We calculated the work function and density of states near the Fermi level of 13 films that contain tantalum with r2SCAN in the unnamed plane-wave code. The results are collected in the table below. Before these calculations, the structures had been relaxed with PBEsol, which is a different method.

| crystal | crystal structure | film | work function (eV) | DOS within 0.2 eV of the Fermi level (states/eV per atom) |
|---|---|---|---|---|
| Ta6Mo(001) | C2/m | 7.2 Å | 3.8 | 0.98 |
| Ta2Ga3(100) | P4/m | 15.8 Å | 4.0 | 0.44 |
| TaSi3C4(11-20) | P3m1 | 7.9 Å | 4.2 | 0.16 |
| TaNb2WO8(010) | Cmm2 | 7.0 Å | 5.0 | 0.45 |
| Ta2Nb3CN4(110) | I4/mmm | 6.6 Å | 3.0 | 0.56 |
| TaNbAl6(010) | C2/m | 7.7 Å | 4.4 | 0.52 |
| TaNb3N4(100) | Imm2 | 7.4 Å | 4.0 | 0.37 |
| TiTaAl2Ru4(11-20) | R-3m | 10.7 Å | 4.6 | 0.35 |
| HfTaC2(11-20) | R-3m | 4.8 Å | 3.8 | 0.39 |
| ZrTa4C5(100) | C2/m | 13.7 Å | 4.5 | 0.30 |
| TaSi3Ge2C2(11-20) | P3m1 | 6.7 Å | 4.8 | 0.29 |
| Ta2NbTe6(010) | C2/m | 7.2 Å | 5.0 | 0.52 |
| TiTaSi4(100) | Amm2 | 7.1 Å | 4.7 | 0.40 |

The density of states near the Fermi level is highest for Ta6Mo(001), at 0.98 states/eV per atom, and lowest for TaSi3C4(11-20), at 0.16 states/eV per atom. For these crystals, the density of states near the Fermi level and the work function are not related in any obvious way. The 3 crystals that contain silicon have a mean density of states near the Fermi level of 0.28 states/eV per atom. The mean for the other crystals is 0.49 states/eV per atom.